## A table of volume per atom, Poisson's ratio, Debye temperature and Young's modulus for crystals of two elements

The volume per atom, Poisson's ratio, Debye temperature and Young's modulus of 15 crystals of two elements fill the table below. None of these numbers is measured. UPET computes them all with PET-OMAD-S.

| crystal | structure | volume per atom (Å³) | Poisson's ratio | elastic Debye temperature (K) | Young's modulus (GPa) |
|---|---|---|---|---|---|
| PdIr3 | Cu3Au type | 14.120 | 0.29 | 393 | 423 |
| CuIr | P4/nmm | 12.883 | 0.27 | 394 | 326 |
| TaIr | P4/mmm | 15.611 | 0.33 | 310 | 285 |
| TaP | I4_1md | 15.448 | 0.27 | 411 | 276 |
| NbW4 | R-3m | 16.027 | 0.33 | 325 | 274 |
| TiW6 | Fmmm | 15.697 | 0.33 | 314 | 257 |
| PtP2 | Pa-3 | 15.395 | 0.26 | 435 | 249 |
| LuPd3 | Cu3Au type | 16.279 | 0.30 | 314 | 188 |
| Si5Sn | I-4m2 | 22.106 | 0.29 | 404 | 97 |
| ZrCd3 | I4/mmm | 20.441 | 0.34 | 226 | 80 |
| PtBi2 | Pa-3 | 25.273 | 0.36 | 163 | 75 |
| PbS | rock salt | 25.738 | 0.30 | 204 | 65 |
| GaBi | wurtzite | 31.635 | 0.31 | 161 | 45 |
| KH | rock salt | 22.029 | 0.20 | 313 | 26 |
| SrCa7 | P-6m2 | 41.892 | 0.30 | 198 | 20 |

The largest volume per atom belongs to SrCa7 (41.892 Å³) and the smallest to CuIr (12.883 Å³). Where the Young's modulus is higher, the volume per atom tends to be smaller. With a Young's modulus of 285 GPa, TaIr outranks PtP2 at 249 GPa. Its volume per atom, however, comes out larger: 15.611 Å³ for TaIr against 15.395 Å³ for PtP2. PtBi2 likewise defies the tendency when set against KH. Its Young's modulus reaches 75 GPa, while KH stops at 26 GPa. Yet the volume per atom of PtBi2, 25.273 Å³, is larger than that of KH, 22.029 Å³.